Computed maximum atomic spin moment and gap between filled and empty levels for selected point defects in crystals that contain germanium

For this exercise, the maximum atomic spin moment and gap between filled and empty levels of 10 point defects in crystals that contain germanium were calculated with PBE+D3(BJ), using GPAW, and collected in the table below. Before these calculations, the crystal structures had been relaxed with PBEsol.

```
crystal   crystal structure                                      defect  max. spin moment of an atom (μB)  gap between filled and empty levels (eV)
Si2GeO6                  C2                                       25% B                               0.2                                     0.070
GeSn3O8                Immm  Sn vacancy (site 2 of 2), cell of 23 atoms                               0.4                                     0.000
Si2GeN4                  Pm                   C-doped, cell of 28 atoms                               0.2                                     0.458
SiGeN2O                  Cm                   P-doped, cell of 30 atoms                               0.3                                     0.992
Ge3N4                P6_3/m                   C-doped, cell of 28 atoms                               0.2                                     0.620
Ge2SiN4              P2_1/m                Si vacancy, cell of 27 atoms                               0.4                                     0.000
Si3Ge3N8                P-6  N vacancy (next to 3 Ge), cell of 27 atoms                               0.1                                     0.000
SiGeO4              P-42_1m                                     12.5% N                               0.3                                     0.305
Si3GeO8                  C2  Si vacancy (site 1 of 2), cell of 23 atoms                               0.6                                     0.823
SiGe5N8                  Pm  Ge vacancy (site 5 of 5), cell of 27 atoms                               0.4                                     0.000
```

Knowing the gap between filled and empty levels of a crystal in this set did not tell us much about its maximum atomic spin moment.